Crystals that contain oxygen: minimum direct gaps

Using VASP 6.6.1 and HSE06, I worked out the minimum direct gaps of 19 crystals that contain oxygen. The results are gathered in the table. I used crystal structures that had already been relaxed with r2SCAN. The mean atomic mass in the table follows from the formula alone, not from any calculation.

```
crystal     structure  mean atomic mass (u)  minimum direct gap (eV)
Nb2SnPb3O9         Pm                 71.34                      3.1
La2YTaO7         Cmmm                 59.97                      4.8
HfGeN2O          I4mm                 59.03                      2.1
SrWO4          I4_1/a                 55.91                      6.1
MgCd3O4          Pmmm                 53.19                      1.4
Ba3Ti2SnO9       Cmm2                 51.36                      3.9
W2MoO9           Cmmm                 50.64                      1.9
HfTiO4          P-4m2                 48.39                      4.0
ScTaGe2O6       Fm-3m                 46.72                      2.8
LaYMgO4          Aem2                 45.16                      5.4
Zr2HfTiO8         I-4                 44.73                      5.2
Sc2TiPbO6         R32                 44.10                      3.0
CsLaSi2O6      P4/mmm                 42.40                      3.0
CaLaScO4         I4mm                 41.13                      4.0
MgSb2O6      P4_2/mnm                 40.42                      3.1
CaZn3O4          R-3m                 37.53                      3.4
AsO2             C2/c                 35.64                      3.5
Zn2Al3InO8       R-3m                 32.47                      4.7
MgScGaO4          R3m                 29.00                      5.0
```

There is no obvious pattern connecting the mean atomic mass with the minimum direct gap in this set. La2YTaO7 and HfGeN2O have almost the same mean atomic mass, 59.97 u and 59.03 u, but clearly different minimum direct gaps: 4.8 eV and 2.1 eV. If I sort the table by minimum direct gap, SrWO4 comes out on top at 6.1 eV and MgCd3O4 at the bottom at 1.4 eV.